## Table of effective electron mass, mean nearest-neighbour distance and band gap for crystals that contain gallium

The table lists effective electron mass, mean nearest-neighbour distance and band gap for 9 crystals that contain gallium. All values are calculated with LDA in CP2K.

| crystal | structure | electron mass (mₑ) | mean nearest-neighbour distance (Å) | band gap (eV) |
|---|---|---|---|---|
| Ga2Ge2O7 | C2/c | 0.3 | 1.7399 | 2.980 |
| GaIn2BN4 | Pm | 0.2 | 1.7995 | 0.810 |
| VGaO4 | Cmmm | 0.7 | 1.8612 | 0.366 |
| Al3Ga5Te2Se2S4 | P1 | 0.7 | 2.3457 | 1.301 |
| AlGa3In2AsP5 | P1 | 0.1 | 2.3822 | 1.245 |
| ZnGa2Se4 | I-4 | 0.1 | 2.4122 | 1.381 |
| Ga8Se7S | P3m1 | 0.1 | 2.4170 | 0.742 |
| Al2Ga2SbAs3 | Cmm2 | 0.1 | 2.4713 | 0.480 |
| AlGaAg2Te4 | I-4 | 0.1 | 2.6437 | 0.667 |

Crystals with a larger effective electron mass mostly have a smaller mean nearest-neighbour distance. An exception is Al3Ga5Te2Se2S4: its effective electron mass is larger than that of GaIn2BN4 (0.7 mₑ against 0.2 mₑ), yet its mean nearest-neighbour distance is larger (2.3457 Å against 1.7995 Å).